Volume per atom and bulk modulus computed for crystals that contain ruthenium

What follows is a table of volume per atom and bulk modulus for 15 crystals that contain ruthenium, computed with PBE in the unnamed code. Unlike the other columns, the mean atomic mass is simply worked out from the formula and is not a computed result.

<table>
<tr><th>crystal</th><th>structure</th><th>mean atomic mass (u)</th><th>volume per atom (Å³)</th><th>bulk modulus (GPa)</th></tr>
<tr><td>Al9Ru2</td><td>P2_1/c</td><td>40.5</td><td>16.5</td><td>99</td></tr>
<tr><td>Sc3Ru2</td><td>P6_3/m</td><td>67.4</td><td>19.9</td><td>103</td></tr>
<tr><td>Al8CoCuRu2</td><td>P4/mmm</td><td>45.0</td><td>16.5</td><td>118</td></tr>
<tr><td>Ba2Sr2RuMoO8</td><td>Amm2</td><td>55.4</td><td>14.9</td><td>120</td></tr>
<tr><td>NiRuSiSn</td><td>Pmn2_1</td><td>76.6</td><td>16.0</td><td>140</td></tr>
<tr><td>Ni2RuSi6</td><td>Immm</td><td>43.0</td><td>13.9</td><td>154</td></tr>
<tr><td>RuPbO3</td><td>cubic perovskite</td><td>71.3</td><td>12.7</td><td>162</td></tr>
<tr><td>NiRuSiGe</td><td>Pm</td><td>65.1</td><td>13.7</td><td>175</td></tr>
<tr><td>Al2NiRu</td><td>P4/mmm</td><td>53.4</td><td>12.9</td><td>178</td></tr>
<tr><td>ZrNiRuSi2</td><td>I-4m2</td><td>61.4</td><td>14.7</td><td>183</td></tr>
<tr><td>AlRu</td><td>P2_13</td><td>64.0</td><td>14.1</td><td>189</td></tr>
<tr><td>NiRuSi2</td><td>P2_1</td><td>54.0</td><td>12.3</td><td>210</td></tr>
<tr><td>AlRu4Ge3</td><td>Im-3m</td><td>81.1</td><td>13.8</td><td>212</td></tr>
<tr><td>Ti2NbRu4W</td><td>Pmmm</td><td>97.1</td><td>15.0</td><td>240</td></tr>
<tr><td>RuB2</td><td>Fddd</td><td>40.9</td><td>9.0</td><td>298</td></tr>
</table>

The volume per atom and the bulk modulus mostly move in opposite directions here, with a larger volume per atom usually meaning a lower bulk modulus. Compare Ti2NbRu4W with RuPbO3: the volume per atom is 15.0 Å³ for Ti2NbRu4W and 12.7 Å³ for RuPbO3, so Ti2NbRu4W has the larger volume per atom. Even so, its bulk modulus of 240 GPa is higher than the 162 GPa of RuPbO3. Of the crystals in the table, RuB2 has the highest bulk modulus (298 GPa) and Al9Ru2 the lowest bulk modulus (99 GPa).

Calculations of this sort don't establish that each crystal can be made, and some of them exist only on paper.